Here we collect 15 crystals of space group Cm together with their Poisson's ratio and density. Every value was calculated with PET-MAD-S 1.6, using UPET.

```
crystal,Poisson's ratio,density (g/cm³)
HfSi4C5,0.254,5.15
Si5Ge4PbC2,0.250,4.91
Si5PbC6,0.200,5.04
TaNbBiAs,0.254,11.56
Ga2In4As3P3,0.275,5.05
Ta3W3C5,0.294,15.42
AlGa5As3P3,0.245,4.46
Al2GaInSb4,0.273,4.91
AlIn3Sb2P2,0.289,4.91
GaIn4Sb3P2,0.284,5.34
LiAgF2,0.385,5.47
Ga2B3N5,0.214,5.14
Cu4SiGeTe6,0.314,5.85
Hf2Pt2SeS7,0.263,6.65
Mg2ZnCdTe4,0.325,4.68
```

The Poisson's ratio ranges from 0.200 for Si5PbC6 up to 0.385 for LiAgF2. The Poisson's ratio and the density do not appear to be related in any clear way here. Take Si5Ge4PbC2 and TaNbBiAs: their Poisson's ratios (0.250 and 0.254) are close, while their densities (4.91 g/cm³ and 11.56 g/cm³) are clearly apart. Some of these crystals exist only on paper, and calculations like these do not show which of them can be made.